For 16 crystals that contain yttrium, the band gap and formation energy were calculated with PBE using VASP, and the table gives the results.

```
crystal,band gap (eV),formation energy (eV/atom)
YNbV5Sn6 (Cmm2),0.00,-0.23
Y2Ni3S2 (R-3m),0.00,-0.81
La3YAl8 (P-4m2),0.00,-0.50
Y3InC (Pm-3m),0.00,-0.58
YAl2 (cubic Laves),0.00,-0.54
YN (WC type),0.00,-1.26
YTaP2Cl2 (R-3m),0.00,-0.57
LaY (R-3m),0.00,0.01
YSc2AlN4 (R3m),0.23,-1.57
Y3Sc2GaN6 (P4mm),0.25,-1.41
YSc4AlN6 (C2),0.29,-1.65
Y3GaIn2N6 (P4mm),0.39,-0.72
Y2AlGaN4 (Pmm2),1.22,-1.04
YAl2N3 (Pmmm),1.38,-1.04
LaYAl2O6 (P-3m1),3.41,-3.16
LaYTaNbO8 (P2),3.50,-3.23
```

As the formation energy increases, the band gap mostly decreases. The tendency fails for Y3GaIn2N6 and YN. Although Y3GaIn2N6 has the higher formation energy, -0.72 eV/atom against -1.26 eV/atom, its band gap of 0.39 eV is larger than the 0.00 eV of YN. The formation energy ranges from -3.23 eV/atom for LaYTaNbO8 to 0.01 eV/atom for LaY.